Product of resistivity and mean free path and transverse speed of sound computed for a set of crystals with the half-Heusler structure

We calculated product of resistivity and mean free path and transverse speed of sound for 9 crystals with the half-Heusler structure. All values come from PBEsol calculations carried out in VASP.

```
crystal  resistivity × mean free path (×10⁻¹⁶ Ω m²)  transverse speed of sound (km/s)
NbRuSi                                          7.6                             2.740
VPtSi                                          20.0                             2.320
InAgAu                                          9.2                             0.408
IrMoSi                                          9.0                             2.560
MnCoSb                                         14.8                             2.707
TiNiSb                                         10.7                             2.926
MgCuSb                                         39.7                             2.611
TiFeSb                                         13.1                             2.569
MgCuSn                                         10.7                             2.571
```

The transverse speed of sound and the product of resistivity and mean free path vary largely independently of one another across the table. The product of resistivity and mean free path ranges from 7.6 ×10⁻¹⁶ Ω m² for NbRuSi to 39.7 ×10⁻¹⁶ Ω m² for MgCuSb. With transverse speeds of sound of 2.611 km/s and 2.569 km/s, MgCuSb and TiFeSb are almost alike in this respect, but the product of resistivity and mean free path is 39.7 ×10⁻¹⁶ Ω m² for MgCuSb and 13.1 ×10⁻¹⁶ Ω m² for TiFeSb.